# Effective electron mass and band gap for a set of crystals of three elements

This table records the effective electron mass and band gap calculated for 11 crystals of three elements. The unnamed code was used with r2SCAN throughout. Structural relaxation had been done beforehand with PBEsol.

| crystal | structure | electron mass (mₑ) | band gap (eV) |
|---|---|---|---|
| Zr3HfO8 | I-42m | 0.8 | 4.7 |
| LaNbO4 | Pmc2_1 | 1.9 | 3.2 |
| Ca5CdO6 | Cm | 0.4 | 2.9 |
| LiAgCl2 | Pmmn | 0.4 | 2.8 |
| B3P2N | Cmc2_1 | 0.4 | 1.9 |
| NbCu3S4 | P-43m | 1.2 | 1.8 |
| GaAlP2 | Pmc2_1 | 0.3 | 1.7 |
| ThCdSe3 | Cmcm | 0.3 | 1.4 |
| Sb4SeS5 | P2_1/m | 0.5 | 1.3 |
| Zr2Pb3S7 | I4/mmm | 0.3 | 0.6 |
| Cu4PbP10 | R3m | 0.2 | 0.5 |

The effective electron mass ranged from 0.2 mₑ for Cu4PbP10 to 1.9 mₑ for LaNbO4. The band gap tended to follow the effective electron mass. Crystals whose effective electron mass was larger generally showed a larger band gap. One counterexample was NbCu3S4, whose effective electron mass of 1.2 mₑ was larger than that of Ca5CdO6, at 0.4 mₑ. Its band gap, 1.8 eV, was nevertheless smaller than the 2.9 eV found for Ca5CdO6.